For 9 crystals of space group Pm-3m that contain sulfur, I give the band gaps below. These are calculated values, obtained with G0W0@PBE as implemented in VASP. Structures had been relaxed with PBEsol prior to these runs. The column for mean atomic mass is derived from each formula, not computed.

```
crystal,band gap (eV),mean atomic mass (u)
Li8S3O,4.8,14
Sr4TeS3,3.4,72
Ca4TeS3,3.5,48
Ba4TeS3,2.9,97
Pb4SeS3,0.5,125
Li8SO3,5.3,11
Sr4Te3S,2.8,96
Li8TeS3,3.9,23
Li8Te3S,3.6,39
```

The band gap is largest for Li8SO3 and smallest for Pb4SeS3, at 5.3 eV and 0.5 eV respectively. As a rule, the band gap is smaller where the mean atomic mass is higher, with some exceptions. Compare Ba4TeS3 with Sr4Te3S: Ba4TeS3 has the higher mean atomic mass (97 u versus 96 u), but a band gap (2.9 eV) that is larger than that of Sr4Te3S (2.8 eV). I see a steady fall of the band gap in the series Ca4TeS3 3.5 eV, Sr4TeS3 3.4 eV, Ba4TeS3 2.9 eV, where one element moves down its group.